**Computed band gap and lattice parameter a for crystals of the CsCl type**

We calculate band gap and lattice parameter a for 8 crystals of the CsCl type with PBEsol, running VASP 6.6.1, and list the results below.

| crystal | band gap (eV) | a (Å) |
|---|---|---|
| CsCl | 5.1 | 4.07 |
| KCl | 5.0 | 3.74 |
| RbCl | 4.9 | 3.89 |
| NaCl | 4.0 | 3.45 |
| SnTe | 0.0 | 3.78 |
| CoSi | 0.0 | 2.75 |
| TaSi | 0.0 | 3.13 |
| CdTe | 0.0 | 3.71 |

The lattice parameter a and the band gap tend to rise together here: a larger lattice parameter a usually comes with a larger band gap. Not every pair follows the pattern. For SnTe and NaCl, the lattice parameters a are 3.78 Å and 3.45 Å, so SnTe has the larger lattice parameter a, yet the band gaps are 0.0 eV and 4.0 eV, and the band gap of SnTe is the smaller one. We follow one element down its group while the rest stays fixed: NaCl 4.0 eV, KCl 5.0 eV, RbCl 4.9 eV, CsCl 5.1 eV. The band gap shows no steady trend.